Calculated longitudinal speed of sound and minimum direct gap of crystals that contain tellurium

For 12 crystals that contain tellurium, the longitudinal speed of sound and minimum direct gap were calculated with PBEsol, using VASP, and are collected in the table below.

| crystal | structure | longitudinal speed of sound (km/s) | minimum direct gap (eV) |
|---|---|---|---|
| Mg4TeS3 | Cm | 5.11 | 1.9 |
| Zn2CdTeS2 | P3m1 | 4.28 | 0.2 |
| Zn3Te2S | I-4m2 | 4.15 | 1.0 |
| Ca2MgTe3 | P-3m1 | 4.12 | 2.4 |
| Ge2SnTe2Se | P3m1 | 3.69 | 0.3 |
| MgCdTe2 | I-42d | 3.40 | 1.5 |
| ZnCd2Te3 | Imm2 | 3.38 | 0.8 |
| MgCd3Te4 | P-43m | 3.29 | 1.1 |
| Cd6Te5Se | Cm | 3.27 | 0.5 |
| CaMgTe2 | P3m1 | 3.23 | 2.3 |
| NaLiHgTe2 | P-4m2 | 2.91 | 0.3 |
| Li3TaTe2Se2 | Cmm2 | 1.96 | 2.3 |

With 5.11 km/s, the longitudinal speed of sound of Mg4TeS3 is the highest in the table. The longitudinal speed of sound of Li3TaTe2Se2, 1.96 km/s, is the lowest. The longitudinal speed of sound does not rise or fall with the minimum direct gap in any consistent manner here. Among the crystals, 3 contain sulfur. Their mean longitudinal speed of sound is 4.51 km/s, while the other crystals have a mean of 3.25 km/s.